Crystals that contain cobalt compared by elastic constant C13 and minimum optical phonon frequency

Using UPET 0.3.1 with PET-OMat-S, elastic constant C13 and minimum optical phonon frequency were calculated for 11 crystals that contain cobalt. The table gives the results.

| crystal | structure | C13 (GPa) | min. optical phonon at Γ (cm⁻¹) |
|---|---|---|---|
| Co2Ni2Pt | R-3m | 97 | 69.2 |
| TaNbCo4 | P-6m2 | 127 | 41.8 |
| FeCo8Ni | P3m1 | 50 | 45.5 |
| YCoPb5 | P4/mmm | 37 | 16.2 |
| HfTiCoSi2 | I-4m2 | 123 | 107.6 |
| Co2Rh2Ru | I4/mmm | 138 | 121.4 |
| Mn3Ga2Co6Sb | P-3m1 | 100 | 93.6 |
| InFe2Co | P4/mmm | 101 | 76.3 |
| VCo2Si2 | I4/mmm | 132 | 116.0 |
| Co7Cu3 | P3m1 | 90 | 38.0 |
| Co3Pd2Si10 | R-3m | 111 | 44.4 |

Between YCoPb5 (16.2 cm⁻¹) and Co2Rh2Ru (121.4 cm⁻¹) lies the whole spread of minimum optical phonon frequency in this table. Broadly, where the minimum optical phonon frequency is higher, the elastic constant C13 is higher too.

Mn3Ga2Co6Sb and TaNbCo4 go against this: Mn3Ga2Co6Sb has the higher minimum optical phonon frequency (93.6 cm⁻¹ against 41.8 cm⁻¹), yet its elastic constant C13 is lower, 100 GPa against 127 GPa. Co2Ni2Pt is a further exception: its minimum optical phonon frequency of 69.2 cm⁻¹ is higher than the 44.4 cm⁻¹ of Co3Pd2Si10, yet its elastic constant C13, 97 GPa, is lower than that of Co3Pd2Si10 (111 GPa).